r2SCAN+SOC calculations in the unnamed code supplied the elastic constant C44, density, elastic constant C12 and elastic constant C11 of the 10 crystals with the rock-salt structure in the following table.

\begin{tabular}{lrrrr}
\hline
crystal & C44 (GPa) & density (g/cm³) & C12 (GPa) & C11 (GPa) \\
\hline
InSb & 12.7 & 6.95 & 24.4 & 113.86 \\
SnTe & 17.9 & 6.33 & 3.7 & 124.31 \\
SnSe & 19.8 & 6.04 & 12.1 & 136.31 \\
SnS & 21.0 & 5.12 & 16.3 & 144.15 \\
InAs & 22.9 & 6.87 & 34.4 & 148.70 \\
InP & 34.5 & 5.85 & 45.8 & 165.38 \\
InN & 135.0 & 8.49 & 132.3 & 292.73 \\
HfN & 125.4 & 13.81 & 118.7 & 613.61 \\
NbC & 175.8 & 7.74 & 130.9 & 675.94 \\
NbN & 74.3 & 8.27 & 148.2 & 678.10 \\
\hline
\end{tabular}

The density ranges from 5.12 g/cm³ for SnS to 13.81 g/cm³ for HfN. The elastic constant C12 and the density broadly go together: crystals whose elastic constant C12 is higher mostly have a higher density. SnS and SnTe do not fit the pattern. With 16.3 GPa, SnS has a higher elastic constant C12 than SnTe with 3.7 GPa, yet the density of SnS (5.12 g/cm³) is lower than that of SnTe (6.33 g/cm³). For the 3 crystals that contain nitrogen, the mean density comes to 10.19 g/cm³. The remaining crystals average 6.41 g/cm³.